**Crystals of space group P-42m that contain phosphorus: band gaps**

The band gaps shown below were computed for 6 crystals of space group P-42m that contain phosphorus using HSE06 in VASP 6.6.1. All calculations start from crystal structures that were first relaxed with r2SCAN. The column for mean atomic mass is derived from the chemical formula rather than from the calculations.

```
crystal    mean atomic mass (u)  band gap (eV)
AlIn7P8                      67          1.685
Al4SbAs2P                    51          1.242
Ga4Sb2AsP                    79          0.757
AlGaIn2P4                    56          2.072
In4SbAs2P                    95          0.294
AlGa2InP4                    51          2.242
```

In most cases, a crystal with a larger band gap than another has a lower mean atomic mass. Among the departures from this tendency is AlGaIn2P4. Its band gap of 2.072 eV exceeds the 1.242 eV of Al4SbAs2P, whereas its mean atomic mass (56 u) is higher than the 51 u found for Al4SbAs2P. For the 3 entries that contain antimony, the mean band gap comes to 0.764 eV. The other entries average 2.000 eV. Among these crystals, AlGa2InP4 has the largest band gap, at 2.242 eV, while In4SbAs2P has the smallest, at 0.294 eV.